# Outward shift of the neighbours, defect formation energy and gap between filled and empty levels of point defects in crystals that contain sulfur

For 7 point defects in crystals that contain sulfur, the outward shift of the neighbours, defect formation energy and gap between filled and empty levels were calculated with PBE+D3(BJ) using VASP, and the results are given below.

```
crystal    crystal structure                                            defect  mean outward shift of neighbours (Å)  defect formation energy (eV)  gap between filled and empty levels (eV)
Se5S                      C2  S-on-Se antisite (site 2 of 3), cell of 36 atoms                                 −0.05                          0.01                                       0.6
MoSeS                  P-6m2                S-on-Se antisite, cell of 24 atoms                                 −0.02                         −0.55                                       0.7
WMoS4                    R3m                       W vacancy, cell of 23 atoms                                 −0.01                          6.43                                       0.0
WMo3Se4S4               P3m1        Mo vacancy (site 3 of 3), cell of 35 atoms                                  0.01                          5.76                                       0.0
W2Mo2SeS7                 Pm  Se-on-S antisite (site 6 of 7), cell of 24 atoms                                  0.03                          0.56                                       0.8
CrWSe2S2                P3m1                W-on-Cr antisite, cell of 24 atoms                                  0.08                         −0.28                                       0.3
Hf3SeS5                 P31m         S vacancy (site 1 of 2), cell of 26 atoms                                  0.31                          3.96                                       0.0
```

Crystals with a higher defect formation energy mostly had a smaller gap between filled and empty levels. Against this tendency, the gap between filled and empty levels of the Se-on-S antisite in W2Mo2SeS7 (0.8 eV) was larger than that of the W-on-Cr antisite in CrWSe2S2 (0.3 eV), even though its defect formation energy was higher (0.56 eV against −0.28 eV). Of all entries, the defect formation energy of the W vacancy in WMoS4 was highest (6.43 eV), and that of the S-on-Se antisite in MoSeS was lowest (−0.55 eV). The defects were neutral, and their energies were for atoms exchanged with the pure elements.